## Density, mean nearest-neighbour distance and band gap for a set of crystals of space group P6_222

The following 8 crystals of space group P6_222 were calculated with PBEsol in Quantum ESPRESSO, and the table gives their density, mean nearest-neighbour distance and band gap. Mean atomic masses in the table are derived from the formulae, not from the calculations.

| crystal | density (g/cm³) | mean nearest-neighbour distance (Å) | band gap (eV) | mean atomic mass (u) |
|---|---|---|---|---|
| CaSO4 | 2.59 | 1.63 | 5.905 | 22.7 |
| VAs2 | 7.37 | 2.71 | 0.000 | 66.9 |
| VPb2 | 11.68 | 2.96 | 0.000 | 155.1 |
| VSn2 | 8.38 | 2.85 | 0.000 | 96.1 |
| MoSn2 | 9.67 | 2.88 | 0.188 | 111.1 |
| CaTeO4 | 3.50 | 1.92 | 2.424 | 38.6 |
| CrC2 | 6.05 | 1.98 | 0.000 | 25.3 |
| CaSeO4 | 3.13 | 1.77 | 3.844 | 30.5 |

Crystals with a higher density tend to have a smaller band gap, though not in every case. MoSn2 and CrC2 do not follow this tendency. MoSn2 has the higher density (9.67 g/cm³ against 6.05 g/cm³), but its band gap (0.188 eV) is larger than that of CrC2 (0.000 eV). For the series CaSO4 5.905 eV, CaSeO4 3.844 eV, CaTeO4 2.424 eV, in which only one element changes down its group, each step lowers the band gap.

With PBEsol, calculated band gaps are typically smaller than measured ones.